For this exercise we computed the electron affinity, minimum direct gap and ionisation energy of 7 films with (11-20) faces with LDA, using GPAW with local orbitals, and collected the results in the following table. All calculations start from structures that were relaxed with PBE in a previous step.

\begin{tabular}{lrrrrr}
\hline
crystal & crystal structure & film & electron affinity (eV) & minimum direct gap (eV) & ionisation energy (eV) \\
\hline
AlGa2P3(11-20) & P3m1 & 5.8 Å & 5.2 & 0.60 & 5.7 \\
GaInSb2(11-20) & P3m1 & 9.1 Å & 3.9 & 0.96 & 4.9 \\
CdHgSeS(11-20) & R3m & 6.5 Å & 4.8 & 1.04 & 5.9 \\
In2SbAs(11-20) & P3m1 & 6.8 Å & 4.4 & 1.04 & 5.1 \\
PbSnS2(11-20) & R-3m & 8.4 Å & 3.6 & 1.13 & 4.7 \\
GaAlP2(11-20) & P3m1 & 7.8 Å & 3.9 & 1.89 & 5.8 \\
MgTe(11-20) & wurtzite & 11.5 Å & 3.7 & 2.40 & 6.1 \\
\hline
\end{tabular}

Crystals with a larger minimum direct gap tend to have a smaller electron affinity. Contrary to this tendency, CdHgSeS(11-20) has a larger minimum direct gap than GaInSb2(11-20) (1.04 eV against 0.96 eV), while its electron affinity is larger (4.8 eV against 3.9 eV). The minimum direct gap ranges from 0.60 eV for AlGa2P3(11-20) up to 2.40 eV for MgTe(11-20).